The band gaps of crystals of space group Pmn2_1 that contain oxygen

None of the values in this table are measured. The band gaps of these 7 crystals of space group Pmn2_1 that contain oxygen come from PBE calculations carried out in CP2K. The crystal structures were relaxed beforehand with a different method, r2SCAN. One column is not a result of the calculations at all: the mean atomic mass is given by the formula.

\begin{tabular}{lrr}
\hline
crystal & band gap (eV) & mean atomic mass (u) \\
\hline
ZrNbO4 & 0.000 & 41.35 \\
TiWO5 & 0.862 & 44.53 \\
TaNbO5 & 2.086 & 50.55 \\
WSnO5 & 0.773 & 54.65 \\
ZrHfO4 & 3.734 & 55.62 \\
NbWO4 & 0.000 & 56.79 \\
HfWO5 & 1.004 & 63.19 \\
\hline
\end{tabular}

The mean band gap is 0.660 eV for the 4 crystals that contain tungsten and 1.940 eV for all the others. In this table there is no clear relation between mean atomic mass and band gap.

With PBE, calculated band gaps usually come out smaller than measured ones.